Crystals of two elements: density, mean nearest-neighbour distance, Fermi velocity and density of states near the Fermi level

This brief collects calculated values of density, mean nearest-neighbour distance, Fermi velocity and density of states near the Fermi level for 18 crystals of two elements. All calculations were done with r2SCAN+rVV10 in VASP.

```
crystal     structure  density (g/cm³)  mean nearest-neighbour distance (Å)  mean Fermi velocity (×10⁵ m/s)  DOS within 0.2 eV of the Fermi level (states/eV per atom)
ZrSi             Cmmm            5.458                                 2.73                             4.7                                                       0.41
AuS2             Fmmm            6.535                                 2.33                             3.2                                                       0.94
Ag2Sn    antifluorite            8.335                                 2.79                            11.8                                                       0.37
VO          rock salt            6.157                                 2.08                             4.2                                                       1.16
MgAg3      Cu3Au type            8.385                                 2.90                            12.8                                                       0.27
SnP         rock salt            5.858                                 2.77                            14.0                                                       0.31
NiBi        NiAs type           11.664                                 2.66                             6.3                                                       0.59
NbAs        rock salt            7.642                                 2.63                             5.7                                                       0.86
MoAs           I4_1md            8.802                                 2.55                             3.7                                                       0.65
VMo3            Fm-3m            9.402                                 2.69                             6.7                                                       0.51
LiZn            Fd-3m            4.269                                 2.63                            10.7                                                       0.29
Al2Ru    antifluorite            5.246                                 2.52                             8.2                                                       0.38
AgW3             Cmmm           17.175                                 2.71                             5.5                                                       0.58
ZrS         rock salt            5.782                                 2.61                             8.0                                                       0.64
YCd3            Fm-3m            7.932                                 3.07                             9.1                                                       0.30
WAs            I4_1md           13.363                                 2.55                             4.3                                                       0.58
AgW2             Fmmm           16.411                                 2.70                             5.4                                                       0.65
Ca2P             R-3m            1.772                                 2.83                             3.6                                                       0.50
```

Of all entries, AuS2 shows the lowest Fermi velocity, 3.2 ×10⁵ m/s, while SnP shows the highest, 14.0 ×10⁵ m/s. On the whole, the density of states near the Fermi level and the Fermi velocity move in opposite directions: a higher density of states near the Fermi level mostly goes with a lower Fermi velocity. The trend does not hold for NbAs and Ca2P. Although NbAs has a higher density of states near the Fermi level (0.86 states/eV per atom versus 0.50 states/eV per atom), its Fermi velocity is higher, at 5.7 ×10⁵ m/s compared with 3.6 ×10⁵ m/s. ZrS and ZrSi also run against the tendency: ZrS has the higher density of states near the Fermi level (0.64 states/eV per atom against 0.41 states/eV per atom), yet its Fermi velocity is higher (8.0 ×10⁵ m/s against 4.7 ×10⁵ m/s).